### Crystals of space group I-4: static permittivity, mean nearest-neighbour distance and electronic permittivity

The table lists the static permittivity, mean nearest-neighbour distance and electronic permittivity of 6 crystals of space group I-4, calculated with PBE in the unnamed code.

| crystal | static relative permittivity | mean nearest-neighbour distance (Å) | electronic relative permittivity |
|---|---|---|---|
| HfSi5N8 | 11.92 | 1.767 | 5.28 |
| Si5GeN8 | 9.83 | 1.759 | 4.88 |
| ScPS4 | 9.30 | 2.137 | 5.49 |
| ZnAl2Se4 | 9.22 | 2.434 | 6.30 |
| Li2CdSiSe4 | 8.68 | 2.421 | 5.45 |
| LiZnPS4 | 7.87 | 2.164 | 4.80 |

As a tendency, the mean nearest-neighbour distance is smaller where the static permittivity is higher. An exception: ZnAl2Se4 has a higher static permittivity than LiZnPS4 (9.22 against 7.87), and still its mean nearest-neighbour distance of 2.434 Å is larger than that of LiZnPS4, 2.164 Å. The mean nearest-neighbour distance ranges from 1.759 Å for Si5GeN8 to 2.434 Å for ZnAl2Se4.